For 9 crystals that contain indium, band gap, effective electron mass and effective hole mass as calculated with PBE using GPAW. Structures were relaxed beforehand with PBEsol. Calculated with PBE, band gaps usually come out smaller than in measurements.

```
crystal             band gap (eV)  electron mass (mₑ)  hole mass (mₑ)
AlInAs2 (P-4m2)               0.7                0.06           0.122
YAlIn2N4 (Pm)                 0.8                0.15           1.540
GaInS3 (R3c)                  0.4                0.08           0.630
InP (wurtzite)                0.7                0.06           0.160
Na5InSe2S2 (P2_1)             1.8                0.25           0.590
AlGaIn2SeS3 (Pm)              1.2                0.38           0.519
Al2GaIn2As2P3 (Pm)            0.7                0.12           0.228
ScInN2 (P2/m)                 1.6                0.45           0.611
YIn2BiO6 (P-3m1)              1.3                0.47           1.752
```

- YIn2BiO6 tops the table in effective hole mass with 1.752 mₑ, and AlInAs2 comes last with 0.122 mₑ.
- Effective electron mass and effective hole mass tend to rise together in this table.
- AlGaIn2SeS3 and GaInS3 go against this. AlGaIn2SeS3 has the larger effective electron mass (0.38 mₑ against 0.08 mₑ) but a smaller effective hole mass (0.519 mₑ against 0.630 mₑ).